This table holds calculated density of states near the Fermi level and net spin moment per atom for 9 films that contain silicon. The calculations were done in CP2K 2026.2 at the LDA level. All structures come from a preceding relaxation carried out with PBE.

| crystal | crystal structure | film | DOS within 0.2 eV of the Fermi level (states/eV per atom) | net moment per atom (μB) |
|---|---|---|---|---|
| Mn2CoSi(110) | F-43m | 4.0 Å | 0.8 | 2.1 |
| Fe3Si(110) | Fm-3m | 4.0 Å | 1.1 | 1.8 |
| CaMnSi(100) | P4/nmm | 3.9 Å | 0.9 | 1.1 |
| Fe2SiGe(100) | P2_1 | 4.6 Å | 0.7 | 1.0 |
| MnSi(001) | P2_13 | 9.0 Å | 0.6 | 0.8 |
| Ti4GaSi2Ge(010) | – | 10 Å, Ge at the surface | 0.9 | 0.1 |
| Ti4GaCdSi2(010) | – | 10 Å, Cd at the surface | 1.0 | 0.1 |
| Ti4AlGaSi2(010) | – | 10 Å, Al at the surface | 1.0 | 0.1 |
| CoNiSi2(110) | Pmm2 | 4.4 Å | 0.8 | 0.0 |

The largest net spin moment per atom in the table belongs to Mn2CoSi(110), at 2.1 μB. The smallest belongs to CoNiSi2(110), at 0.0 μB. Sorting the crystals by density of states near the Fermi level does not bring the net spin moment per atom into any recognisable order. Averaged over the 3 crystals that contain titanium, the net spin moment per atom is 0.1 μB. The remaining crystals give a mean of 1.1 μB.